# Crystals of four elements: band gap, transverse speed of sound and elastic constant C11

Below are r2SCAN+rVV10 results for 11 crystals of four elements. The calculations were run in VASP and give the band gap, transverse speed of sound and elastic constant C11 of each crystal.

```
crystal            band gap (eV)  transverse speed of sound (km/s)  C11 (GPa)
SrTi2PbO6 (Fm-3m)          2.336                             4.119        343
BaSrTi2O6 (Fm-3m)          2.234                             4.677        342
BaScO2F (P4/mmm)           3.647                             3.904        263
BaGaO2F (P4/mmm)           1.710                             3.649        260
Ba2NiMoO6 (Fm-3m)          2.088                             3.443        234
Y6AlGaC2 (Fm-3m)           0.000                             3.885        192
InBSbP (R3m)               0.631                             3.031        148
AlGa2SbP2 (P3m1)           0.158                             3.265        144
MgCdHgS3 (P3m1)            1.100                             1.824         90
MgCdHgSe3 (P3m1)           0.633                             1.595         77
MgCdHgTe3 (P3m1)           0.675                             1.521         64
```

The elastic constant C11 of SrTi2PbO6 is the highest in this set, at 343 GPa. At the other end, MgCdHgTe3 has an elastic constant C11 of 64 GPa. In this table, transverse speed of sound and elastic constant C11 mostly rise together. A few crystals may depart from this. BaSrTi2O6 and SrTi2PbO6 run against this trend. BaSrTi2O6 has the higher transverse speed of sound (4.677 km/s against 4.119 km/s). Yet its elastic constant C11 is lower, at 342 GPa against 343 GPa. The 5 crystals that contain oxygen have a mean elastic constant C11 of 288 GPa. For the others, the mean is 119 GPa. The elastic constant C11 drops steadily along MgCdHgS3 90 GPa, MgCdHgSe3 77 GPa, MgCdHgTe3 64 GPa. Only one element changes, moving down a single group.

These calculations say nothing about whether all the crystals can be made. A few of them exist only on paper.